### Crystals of space group Pmm2: minimum direct gaps

The table below gives the minimum direct gaps of 11 crystals of space group Pmm2, calculated with revPBE in GPAW. The structures used here had already been relaxed with another method, PBE. The mean atomic mass follows from the formula of each crystal and was not calculated.

| crystal | minimum direct gap (eV) | mean atomic mass (u) |
|---|---|---|
| Zn2Cd2TeSe3 | 0.51 | 90.01 |
| ZnPbSeS | 0.56 | 95.90 |
| Ga4As3P | 0.58 | 66.83 |
| Zn3CdTe3S | 0.66 | 90.43 |
| CdPb3Te3S | 1.00 | 143.61 |
| LiAgGeO3 | 1.19 | 39.24 |
| Ba2TiSnO6 | 2.25 | 53.72 |
| Zr2HfTiO8 | 2.33 | 44.73 |
| ZrTiPb2O6 | 2.41 | 64.95 |
| Ta2O5 | 2.70 | 63.13 |
| Sr2TiSnO6 | 3.03 | 43.78 |

The minimum direct gap runs from 0.51 eV for Zn2Cd2TeSe3 up to 3.03 eV for Sr2TiSnO6. A larger minimum direct gap usually goes with a lower mean atomic mass in this table. This is a tendency, and it has exceptions. A counterexample is Ta2O5, which has a larger minimum direct gap than LiAgGeO3 (2.70 eV against 1.19 eV) and still a mean atomic mass that is higher (63.13 u against 39.24 u). The 6 crystals that contain oxygen have a mean minimum direct gap of 2.32 eV. For the others the mean is 0.66 eV.